# A table of maximum shift of a host atom, defect formation energy and outward shift of the neighbours for point defects in crystals that contain hafnium

Here, 13 point defects in crystals that contain hafnium are listed with their maximum shift of a host atom, defect formation energy and outward shift of the neighbours. Each value was computed with PET-OMAD-S in UPET 0.3.1.

```
crystal	crystal structure	defect	max. shift of a host atom (Å)	defect formation energy (eV)	mean outward shift of neighbours (Å)
Zr2Hf2CN3	R-3m	N-on-C antisite, cell of 32 atoms	0.022	-1.84	0.008
HfTaC2	R-3m	Hf-on-Ta antisite, cell of 28 atoms	0.033	-0.60	0.032
HfTi4N5	R-3m	Ti-on-Hf antisite, cell of 40 atoms	0.039	-0.20	-0.037
ScHf3Al12	P4mm	Sc-on-Hf antisite (site 2 of 3), cell of 32 atoms	0.026	-0.17	0.001
HfH2	I4/mmm	H vacancy, cell of 47 atoms	0.054	0.86	-0.031
HfWTe3S	–	Te-on-S antisite, sheet, cell of 36 atoms	0.102	1.23	0.019
ZrHf	WC type	Zr vacancy, +3% biaxial strain in the (0001) plane, cell of 35 atoms	0.046	2.37	-0.023
Zr4HfCN4	R-3m	N vacancy (next to 3 Hf and 3 Zr), cell of 29 atoms	0.065	3.45	0.055
HfSiS	P4/nmm	Hf vacancy, cell of 23 atoms	0.094	4.12	-0.006
Hf2Ti3NbC6	C2/m	Ti vacancy (site 2 of 2), cell of 23 atoms	0.058	8.82	0.050
Hf2TiC3	P-3m1	Ti vacancy, cell of 23 atoms	0.081	9.38	0.078
ZrHfC2	Pmmn	Hf vacancy, cell of 31 atoms	0.114	9.38	0.108
ZrHf5C6	C2/m	Hf vacancy (site 1 of 3), cell of 23 atoms	0.101	9.64	0.098
```

The maximum shift of a host atom ranges from 0.022 Å for the N-on-C antisite in Zr2Hf2CN3 to 0.114 Å for the Hf vacancy in ZrHfC2. The columns for maximum shift of a host atom and defect formation energy show a trend. The defect formation energy mostly increases as the maximum shift of a host atom increases. The trend does not hold for the Te-on-S antisite in HfWTe3S and the Ti vacancy in Hf2Ti3NbC6. The Te-on-S antisite in HfWTe3S has a maximum shift of a host atom of 0.102 Å, while the Ti vacancy in Hf2Ti3NbC6 has 0.058 Å. However, the Te-on-S antisite in HfWTe3S has a defect formation energy of 1.23 eV, which is lower than the 8.82 eV of the Ti vacancy in Hf2Ti3NbC6. The Te-on-S antisite in HfWTe3S has a maximum shift of a host atom of 0.102 Å, and the Hf vacancy in ZrHf5C6 has 0.101 Å. These are nearly the same. Their values of defect formation energy, 1.23 eV and 9.64 eV, are clearly different. The mean maximum shift of a host atom differs between two groups. It is 0.042 Å for the 3 crystals that contain nitrogen. It is 0.071 Å for the others. Every defect in this list is neutral. Atoms are exchanged with the pure elements to form it, and the energies are given on that basis.